The following table contains the lattice parameter a and density of 7 crystals of space group P-4m2 that contain arsenic. These values were obtained by calculation with SevenNet-l3i5+D3(BJ), run in SevenNet. The column of mean atomic mass followed from the formula alone and was not part of the calculated results.

| crystal | a (Å) | mean atomic mass (u) | density (g/cm³) |
|---|---|---|---|
| Ga2AsP | 3.92 | 61.34 | 4.76 |
| Al2AsP | 3.92 | 39.96 | 3.11 |
| Ga2SbAs | 4.16 | 84.03 | 5.46 |
| GaInAs2 | 4.17 | 83.60 | 5.40 |
| AlInAs2 | 4.17 | 72.91 | 4.73 |
| In2AsP | 4.24 | 83.88 | 5.15 |
| In2SbAs | 4.45 | 106.58 | 5.58 |

Crystals with a higher density tended to have a higher mean atomic mass as well. This tendency did not hold for Ga2AsP and AlInAs2. Although Ga2AsP had the higher density (4.76 g/cm³ against 4.73 g/cm³), its mean atomic mass of 61.34 u was lower than the 72.91 u of AlInAs2. Along the series Al2AsP 3.11 g/cm³, Ga2AsP 4.76 g/cm³, In2AsP 5.15 g/cm³, where one element was exchanged for its heavier neighbour in the group, the density rose throughout. The 3 crystals that contain phosphorus had a mean density of 4.34 g/cm³, compared with 5.29 g/cm³ for the others. Of the crystals in the table, In2SbAs had the highest density, at 5.58 g/cm³, and Al2AsP the lowest, at 3.11 g/cm³.